The table below lists the defect formation energy, outward shift of the neighbours and maximum shift of a host atom of 9 point defects in crystals that contain yttrium. All values were calculated with LDA in VASP.

| crystal | crystal structure | defect | defect formation energy (eV) | mean outward shift of neighbours (Å) | max. shift of a host atom (Å) |
|---|---|---|---|---|---|
| YCu4Pt | F-43m | Cu-on-Y antisite, cell of 24 atoms | 3.05 | -0.07 | 0.08 |
| YSc2N3 | P4/mmm | Y vacancy, cell of 47 atoms | 9.43 | 0.08 | 0.11 |
| Li2Y | cubic Laves | Li vacancy, cell of 23 atoms | 0.99 | -0.09 | 0.10 |
| YSc4InN6 | Cmmm | N vacancy (site 2 of 4), cell of 23 atoms | 2.30 | 0.02 | 0.10 |
| YSc2AlN4 | R3m | Y vacancy, cell of 31 atoms | 8.16 | 0.11 | 0.12 |
| LaYO3 | P3m1 | La vacancy, cell of 29 atoms | 13.20 | 0.27 | 0.61 |
| YPtBi | half-Heusler | Pt-on-Bi antisite, cell of 24 atoms | 2.01 | 0.07 | 0.12 |
| YScTa2O8 | P2 | O vacancy (next to 1 Sc, 1 Ta and 1 Y), cell of 23 atoms | 7.20 | -0.05 | 0.34 |
| YPt2 | cubic Laves | Pt-on-Y antisite, cell of 24 atoms | 3.46 | -0.05 | 0.34 |

The outward shift of the neighbours and the defect formation energy tend to go together in this table: a larger outward shift of the neighbours usually comes with a higher defect formation energy. Compare the Pt-on-Bi antisite in YPtBi with the O vacancy in YScTa2O8. Although the Pt-on-Bi antisite in YPtBi has the larger outward shift of the neighbours (0.07 Å versus -0.05 Å), its defect formation energy of 2.01 eV is lower than the 7.20 eV of the O vacancy in YScTa2O8.